Here you find calculated formation energy and mean nearest-neighbour distance for 8 crystals of space group P-62m that contain germanium. The method is PBEsol, and the program is VASP 6.6.1.

```
crystal   formation energy (eV/atom)  mean nearest-neighbour distance (Å)
GaFe6Ge2                       −0.09                                 2.43
MgFeGe                         −0.11                                 2.54
CoMoGe                         −0.17                                 2.41
Fe6Ge2B                        −0.24                                 2.25
TiWGe                          −0.31                                 2.58
LaFeGe                         −0.33                                 2.72
CaInGe                         −0.48                                 2.89
CaAuGe                         −0.63                                 2.78
```

As a rule, a higher formation energy comes with a smaller mean nearest-neighbour distance. There may be exceptions. The trend is not strict. For GaFe6Ge2 the formation energy is −0.09 eV/atom, for Fe6Ge2B it is −0.24 eV/atom. So GaFe6Ge2 has the higher formation energy. But the mean nearest-neighbour distance of GaFe6Ge2 (2.43 Å) is larger than that of Fe6Ge2B (2.25 Å). CaInGe has the largest mean nearest-neighbour distance in the table, with 2.89 Å. Fe6Ge2B has the smallest mean nearest-neighbour distance, with 2.25 Å.